For 19 crystals of space group P-62m, the densities of states near the Fermi level were calculated with r2SCAN, using GPAW. The results are given in the following table. The calculations used structures that had previously been relaxed with PBEsol. The mean atomic mass required no calculation of the crystal and was obtained from the formula alone. Calculations of this kind did not establish whether all of these crystals could be made, and some of them existed only on paper.

| crystal | mean atomic mass (u) | DOS within 0.2 eV of the Fermi level (states/eV per atom) |
|---|---|---|
| Ta2NbN3 | 82.8 | 0.106 |
| Pt2Si | 139.4 | 0.186 |
| Pd2Si | 80.3 | 0.194 |
| HfRuB | 96.8 | 0.223 |
| MnRuAs | 77.0 | 0.263 |
| HfCoB | 82.7 | 0.276 |
| HfMnB | 81.4 | 0.312 |
| HfFeB | 81.7 | 0.322 |
| Co3W3SiGe2 | 100.2 | 0.498 |
| CoWGe | 105.1 | 0.514 |
| Ni2P | 49.5 | 0.559 |
| ScHf5 | 156.2 | 0.599 |
| ZrRuAs | 89.1 | 0.613 |
| Ti3Co3SiGe2 | 54.9 | 0.637 |
| Nb3Co3SiGe2 | 69.9 | 0.647 |
| Re3P2S3 | 89.6 | 0.656 |
| Ti3Co3Si2Ge | 49.9 | 0.672 |
| Re3Bi2S3 | 134.1 | 0.787 |
| Sc6CoTe2 | 64.9 | 1.122 |

The values in the table gave no indication that the mean atomic mass depended on the density of states near the Fermi level in a systematic way. The highest density of states near the Fermi level in the table was found for Sc6CoTe2 (1.122 states/eV per atom), the lowest for Ta2NbN3 (0.106 states/eV per atom).